This table covers 8 films that contain gallium. It gives their surface energy, minimum direct gap and mean nearest-neighbour distance, calculated with PBEsol. The program was Quantum ESPRESSO 7.5.

| crystal | crystal structure | film | surface energy (J/m²) | minimum direct gap (eV) | mean nearest-neighbour distance (Å) |
|---|---|---|---|---|---|
| Ga2InAs2P(100) | I-4m2 | 8.1 Å | 0.648 | 1.004 | 2.43 |
| AlGa3As2P2(010) | Cm | 9.8 Å | 0.802 | 1.222 | 2.37 |
| GaInAsN(11-20) | P3m1 | 3.8 Å | 0.496 | 1.829 | 2.03 |
| Ga3InAs2P2(010) | Cm | 4.0 Å | 0.580 | 1.859 | 2.35 |
| Li2AlGaO4(010) | C2/m | 4.3 Å | 1.988 | 2.050 | 1.87 |
| ScGaN2(100) | Pmn2_1 | 8.3 Å | 1.457 | 2.390 | 1.94 |
| Ga2O3(0001) | R-3c | 11.2 Å | 1.109 | 2.860 | 1.89 |
| Al5GaN6(10-10) | P31m | 14.1 Å | 2.400 | 2.957 | 1.87 |

- The largest minimum direct gap belongs to Al5GaN6(10-10), at 2.957 eV. The smallest minimum direct gap belongs to Ga2InAs2P(100), at 1.004 eV.
- As a rule, the minimum direct gap is smaller where the mean nearest-neighbour distance is larger. The rule is not strict.
- Compare Ga2O3(0001) and Li2AlGaO4(010). The mean nearest-neighbour distance of Ga2O3(0001) is larger: 1.89 Å against 1.87 Å. But its minimum direct gap is larger: 2.860 eV against 2.050 eV.
- The mean nearest-neighbour distance is almost equal for Li2AlGaO4(010) (1.87 Å) and Ga2O3(0001) (1.89 Å). The minimum direct gap is not: 2.050 eV against 2.860 eV.